# Table of ionisation energy, band gap and electron affinity for films that contain antimony

The table below lists the ionisation energy, band gap and electron affinity of 8 films that contain antimony. All values were calculated with LDA in CP2K. For the geometry, structures that had previously been relaxed with PBEsol were used.

```
crystal           crystal structure    film  ionisation energy (eV)  band gap (eV)  electron affinity (eV)
NaSbTe2(11-20)                 R-3m  10.9 Å                   4.784            0.5                     4.3
Al4Sb3As(010)                    Cm   8.6 Å                   5.127            0.8                     4.3
Al4InSb5(11-20)                 R3m   8.8 Å                   4.985            0.7                     4.3
Tl2BiSbSe4(010)                C2/m   8.4 Å                   4.803            1.0                     3.8
CaAgSb(010)                    Pnma   6.8 Å                   4.458            0.3                     4.1
Al2Ga3Sb4As(010)                 Cm   8.6 Å                   4.876            0.7                     4.2
K3Sb(0001)                 P6_3/mmc  21.4 Å                   2.554            0.4                     2.1
AlIn2Sb2P(010)                   Cm   8.8 Å                   5.106            1.0                     4.1
```

Tl2BiSbSe4(010) and Al2Ga3Sb4As(010) had almost the same ionisation energy (4.803 eV and 4.876 eV), but their band gap differed clearly, at 1.0 eV and 0.7 eV. I found that a higher ionisation energy usually went together with a larger band gap. The trend was broken by Al4InSb5(11-20) and Tl2BiSbSe4(010): although the ionisation energy of Al4InSb5(11-20) (4.985 eV) was higher than that of Tl2BiSbSe4(010) (4.803 eV), its band gap (0.7 eV) was smaller than that of Tl2BiSbSe4(010) (1.0 eV). Averaged over the 4 crystals that contain aluminium, the band gap was 0.8 eV. For the other crystals it was 0.6 eV.